# Point defects in crystals that contain chlorine, calculated maximum shift of a host atom, defect formation energy and gap between filled and empty levels

Below are the calculated maximum shift of a host atom, defect formation energy and gap between filled and empty levels of 6 point defects in crystals that contain chlorine. All values were obtained with r2SCAN+D3(BJ) in VASP.

```
crystal   crystal structure                                               defect  max. shift of a host atom (Å)  defect formation energy (eV)  gap between filled and empty levels (eV)
Zn3CdCl8               R-3m                  Cd-on-Zn antisite, cell of 24 atoms                            0.1                         0.044                                      4.59
BeCl2                  Ibam                    Be interstitial, cell of 31 atoms                            1.5                         2.899                                      4.47
Mg3ICl5                P31m                    Cu interstitial, cell of 28 atoms                            0.4                         3.809                                      0.86
Cd2I3Cl                R-3m  Cd vacancy (next to 2 Cl and 4 I), cell of 23 atoms                            0.6                         3.980                                      0.00
ScAlCl6                  R3           Cl vacancy (site 2 of 2), cell of 31 atoms                            0.4                         4.364                                      0.10
BiClO                P4/nmm                          O vacancy, cell of 23 atoms                            0.3                         4.236                                      2.08
```

The Cd-on-Zn antisite in Zn3CdCl8 shows the largest gap between filled and empty levels, 4.59 eV, while the Cd vacancy in Cd2I3Cl shows the smallest gap between filled and empty levels, 0.00 eV. As a rule, though with exceptions, the crystals with a larger gap between filled and empty levels have a lower defect formation energy. The tendency does not hold for the Cl vacancy in ScAlCl6 and the Cd vacancy in Cd2I3Cl. Although the Cl vacancy in ScAlCl6 has the larger gap between filled and empty levels, 0.10 eV compared with 0.00 eV, its defect formation energy of 4.364 eV is higher than the 3.980 eV of the Cd vacancy in Cd2I3Cl.

The defects considered are neutral. Their energies are given relative to the pure elements as the source and sink of atoms.